The following density, mean nearest-neighbour distance and maximum zone-centre phonon frequency without LO shift of 7 crystals that contain gallium were calculated with MACE 0.3.16 at the MACE-MPA-0 level.

| crystal | structure | density (g/cm³) | mean nearest-neighbour distance (Å) | max. phonon at Γ, no LO shift (cm⁻¹) |
|---|---|---|---|---|
| HfGa | WC type | 10.498 | 2.910 | 155.26 |
| TiMnGa2 | Pmmm | 6.810 | 2.698 | 256.09 |
| Ga3AlAs4 | Amm2 | 4.716 | 2.480 | 331.46 |
| YGaInN3 | P3m1 | 6.984 | 2.280 | 515.89 |
| Ga2BP3 | P3m1 | 3.807 | 2.180 | 556.75 |
| Ga2Sb3AsN4 | Imm2 | 5.760 | 2.102 | 600.36 |
| AlGaIn2O6 | R3 | 6.285 | 1.977 | 631.18 |

The maximum zone-centre phonon frequency without LO shift of AlGaIn2O6, 631.18 cm⁻¹, is the highest maximum zone-centre phonon frequency without LO shift listed, while that of HfGa, 155.26 cm⁻¹, is the lowest maximum zone-centre phonon frequency without LO shift. Ranking the table by maximum zone-centre phonon frequency without LO shift gives precisely the opposite sequence to ranking it by mean nearest-neighbour distance.